Band gap, density and volume per atom of crystals of space group C2/m that contain iodine

For 12 crystals of space group C2/m that contain iodine, the band gap, density and volume per atom were calculated with rev-vdW-DF2 using VASP, and the results are collected below.

| crystal | band gap (eV) | density (g/cm³) | volume per atom (Å³) |
|---|---|---|---|
| AlI | 0.00 | 4.1 | 31.362 |
| InCuI4 | 0.00 | 5.7 | 33.448 |
| FeNiI4 | 0.00 | 5.8 | 29.796 |
| CuI2 | 0.00 | 5.7 | 30.841 |
| SiSeI2 | 0.00 | 4.8 | 31.346 |
| LiFeI4 | 0.00 | 5.1 | 30.847 |
| CoNiI4 | 0.00 | 6.3 | 27.680 |
| NiPbI4 | 0.37 | 6.1 | 35.152 |
| MnI2 | 1.08 | 5.2 | 32.658 |
| CdSnI4 | 1.55 | 5.3 | 38.430 |
| SnPbI4 | 1.88 | 5.5 | 41.893 |
| SiI3 | 2.37 | 4.1 | 40.945 |

In general, where the band gap is larger, the volume per atom is larger too, with some exceptions. MnI2 does not fit this tendency. Its band gap is larger than that of InCuI4 (1.08 eV against 0.00 eV), yet its volume per atom is smaller (32.658 Å³ against 33.448 Å³). The largest volume per atom belongs to SnPbI4, and the smallest to CoNiI4.